Calculated with r2SCAN in VASP, the minimum direct gap and electron affinity of 10 films with (100) faces that contain oxygen are collected in the table below. Relaxation of the crystal structures had been carried out with PBEsol beforehand.

<table>
<tr><th>crystal</th><th>crystal structure</th><th>film</th><th>minimum direct gap (eV)</th><th>electron affinity (eV)</th></tr>
<tr><td>SrZrO3(100)</td><td>Pnma</td><td>5.8 Å</td><td>3.956</td><td>1.407</td></tr>
<tr><td>Y3P3Se2O10(100)</td><td>–</td><td>10 Å, Se at the surface</td><td>2.266</td><td>2.533</td></tr>
<tr><td>SnSiO4(100)</td><td>Pmn2_1</td><td>8.9 Å</td><td>0.967</td><td>5.712</td></tr>
<tr><td>LaNbSi2O8(100)</td><td>I-4m2</td><td>6.9 Å</td><td>2.963</td><td>4.604</td></tr>
<tr><td>TiO2(100)</td><td>rutile</td><td>11.5 Å</td><td>2.473</td><td>5.552</td></tr>
<tr><td>SiO2(100)</td><td>P4_12_12</td><td>7.6 Å</td><td>6.366</td><td>2.074</td></tr>
<tr><td>AgIO4(100)</td><td>I-42m</td><td>10.4 Å</td><td>0.687</td><td>6.302</td></tr>
<tr><td>MgGeO3(100)</td><td>C2/m</td><td>6.2 Å</td><td>4.314</td><td>4.049</td></tr>
<tr><td>WO3(100)</td><td>P4/ncc</td><td>10.5 Å</td><td>1.753</td><td>7.237</td></tr>
<tr><td>InHO2(100)</td><td>Pmn2_1</td><td>9.9 Å</td><td>2.250</td><td>4.571</td></tr>
</table>

Where electron affinity is larger, minimum direct gap is usually smaller. Against the tendency, LaNbSi2O8(100) shows a larger electron affinity than Y3P3Se2O10(100) (4.604 eV vs. 2.533 eV), while its minimum direct gap is larger (2.963 eV vs. 2.266 eV). At the top of the minimum direct gap range sits SiO2(100) with 6.366 eV. At the bottom is AgIO4(100) with 0.687 eV.